Comparing films with (11-20) faces that contain antimony by electron affinity, band gap and ionisation energy

Each of the 9 films with (11-20) faces that contain antimony in this table comes with its electron affinity, band gap and ionisation energy, as calculated with r2SCAN in VASP. Before these calculations, the structures had been relaxed with PBE.

| crystal | crystal structure | film | electron affinity (eV) | band gap (eV) | ionisation energy (eV) |
|---|---|---|---|---|---|
| Al2Ga2InSb5(11-20) | R3m | 8.9 Å | 3.922 | 0.98 | 4.9 |
| Ga2InSb2As(11-20) | P3m1 | 8.8 Å | 3.932 | 0.99 | 4.9 |
| In3SbAsN(11-20) | P3m1 | 8.3 Å | 4.532 | 0.39 | 4.9 |
| AlIn2Sb2As(11-20) | P3m1 | 9.0 Å | 3.854 | 1.16 | 5.0 |
| Al4InSb5(11-20) | R3m | 8.9 Å | 4.018 | 1.03 | 5.0 |
| In2SbAs(11-20) | P3m1 | 9.0 Å | 3.968 | 1.16 | 5.1 |
| GaAlSb2(11-20) | R3m | 4.4 Å | 3.800 | 1.40 | 5.2 |
| Al3Ga2SbAs4(11-20) | R3m | 8.2 Å | 4.059 | 1.24 | 5.3 |
| PbSb2O6(11-20) | P-31m | 10.8 Å | 4.818 | 2.72 | 7.5 |

Here band gap and ionisation energy go hand in hand. Where the band gap is larger, the ionisation energy is usually higher too. Not every crystal fits. GaAlSb2(11-20) has a band gap of 1.40 eV and Al3Ga2SbAs4(11-20) one of 1.24 eV, so the band gap of GaAlSb2(11-20) is larger. Yet the ionisation energy of GaAlSb2(11-20) is lower: 5.2 eV against 5.3 eV. On average, the ionisation energy is 5.0 eV for the 6 crystals that contain indium and 6.0 eV for the others.